Crystals of space group Fm-3m: computed bulk modulus, elastic constant C44 and effective electron mass

The calculations covered 8 crystals of space group Fm-3m. They were done in the unnamed plane-wave code with r2SCAN. The table records the bulk modulus, elastic constant C44 and effective electron mass for each.

\begin{tabular}{lrrr}
\hline
crystal & bulk modulus (GPa) & C44 (GPa) & electron mass (mₑ) \\
\hline
Cs2GePbI6 & 18.5 & 6 & 0.146 \\
Zn6SnO8 & 158.8 & 84 & 0.231 \\
K2TaSbO6 & 192.4 & 111 & 0.361 \\
Ba2MgTeO6 & 126.0 & 102 & 0.369 \\
Sr2ZrPbO6 & 149.7 & 65 & 0.385 \\
Sr2LiReO6 & 105.1 & 75 & 0.973 \\
Ba2GaOsO6 & 173.4 & 114 & 1.222 \\
KLaHf2O6 & 180.2 & 82 & 3.659 \\
\hline
\end{tabular}

Of all the crystals, Ba2GaOsO6 reached the highest elastic constant C44: 114 GPa. Cs2GePbI6 had the lowest elastic constant C44: 6 GPa. We saw a tendency in the table. Where the bulk modulus was higher, the elastic constant C44 was mostly higher too. The tendency failed for KLaHf2O6 and Ba2MgTeO6. KLaHf2O6 had a higher bulk modulus (180.2 GPa against 126.0 GPa). But its elastic constant C44 of 82 GPa was lower than the 102 GPa of Ba2MgTeO6.